Crystals that contain germanium: minimum direct gaps

The table holds calculated minimum direct gaps. It covers 15 crystals that contain germanium. The method is LDA, and the program is SIESTA 5.4.2. The structures used here come from an earlier relaxation with r2SCAN+rVV10. Unlike the other columns, the mean atomic mass needs no calculation. It is fixed by the formula.

```
crystal     structure  minimum direct gap (eV)  mean atomic mass (u)
GeBi3SbTe7       P3m1                    0.475                   143
GeBiSbTe4        C2/m                    0.485                   131
Ge2BiSbTe5        R3m                    0.351                   124
Y2Ge2Te5        P-3m1                    0.961                   107
ScGe2SbTe5       P3m1                    0.449                   106
Sc2Ge2Te5       P-3m1                    0.804                    97
Ge2Sb2Se5       P-3m1                    0.217                    87
Ge5Sn3Se8          P1                    0.863                    84
GeSe             Pnma                    0.812                    76
GeSnPb2F8        P4mm                    3.435                    63
GeSnS3         P2_1/c                    1.548                    58
MgHfGe2O5        P3m1                    1.093                    48
Sr2GeSnF8        P4mm                    3.650                    43
Ca2GeSnF8        P4mm                    3.722                    35
TiGeO3            R-3                    1.440                    34
```

The minimum direct gap ranges from 0.217 eV for Ge2Sb2Se5 to 3.722 eV for Ca2GeSnF8. Crystals with a larger minimum direct gap mostly have a lower mean atomic mass.

Compare GeBiSbTe4 with Ge2Sb2Se5. The minimum direct gap of GeBiSbTe4, 0.485 eV, is larger than the 0.217 eV of Ge2Sb2Se5. The mean atomic mass of GeBiSbTe4, 131 u, is higher than the 87 u of Ge2Sb2Se5. This goes against the tendency. The tendency also fails for GeBi3SbTe7 and Ge2BiSbTe5. GeBi3SbTe7 has the larger minimum direct gap of the two, with 0.475 eV compared to 0.351 eV. Its mean atomic mass of 143 u is nevertheless higher than the 124 u of Ge2BiSbTe5. For the 3 crystals that contain fluorine, the minimum direct gap averages 3.602 eV. For all others it averages 0.791 eV.